The following 7 crystals of three elements are shown with refractive index at 193 nm, extinction coefficient at 589 nm and reflectance at 589 nm. The calculations used SOGGA and were run in VASP 6.6.1. Before these calculations, all crystal structures had been relaxed with r2SCAN.

```
crystal,structure,refractive index at 193 nm,extinction coefficient at 589 nm,reflectance at 589 nm (%)
AlAgS2,Amm2,2.318,0.2,23.9
AlAgSe2,Amm2,1.859,0.4,26.5
AlAgTe2,Amm2,1.257,0.7,31.4
CoNi6Sn,P4/mmm,1.278,4.1,66.7
Ni6PtSn,P4/mmm,1.423,4.1,68.1
FeNi6Sn,P4/mmm,1.331,4.2,67.5
MnNi6Sn,P4/mmm,1.341,4.2,65.5
```

At 68.1 %, the reflectance at 589 nm of Ni6PtSn is the highest here. The reflectance at 589 nm of AlAgS2, 23.9 %, is the lowest. A higher reflectance at 589 nm goes with a higher extinction coefficient at 589 nm in most cases here. Not every pair fits. For Ni6PtSn the reflectance at 589 nm is 68.1 %, for MnNi6Sn it is 65.5 %, so Ni6PtSn has the higher reflectance at 589 nm. Its extinction coefficient at 589 nm, 4.1, is still lower than that of MnNi6Sn, 4.2.